Below are 7 crystals of space group F-43m that contain nickel with their elastic constant C11 and formation energy, all computed at the PET-OMat-S level using UPET.

| crystal | C11 (GPa) | formation energy (eV/atom) |
|---|---|---|
| CoNiCuRu | 132.1 | 0.2828 |
| MnGaNiSn | 55.9 | 0.1317 |
| Ni2AgSn | 115.7 | 0.0910 |
| Ni2AuSn | 123.6 | 0.0267 |
| AlFeNiAg | 140.1 | −0.0072 |
| Ni2CuSn | 138.3 | −0.0569 |
| CeZrNi4 | 175.3 | −0.3481 |

The highest formation energy in the table belongs to CoNiCuRu (0.2828 eV/atom), the lowest to CeZrNi4 (−0.3481 eV/atom). As the formation energy rises, the elastic constant C11 mostly drops, though not in every case. Despite a formation energy of 0.2828 eV/atom, higher than the 0.0910 eV/atom of Ni2AgSn, CoNiCuRu has an elastic constant C11 of 132.1 GPa, which is higher than the 115.7 GPa of Ni2AgSn.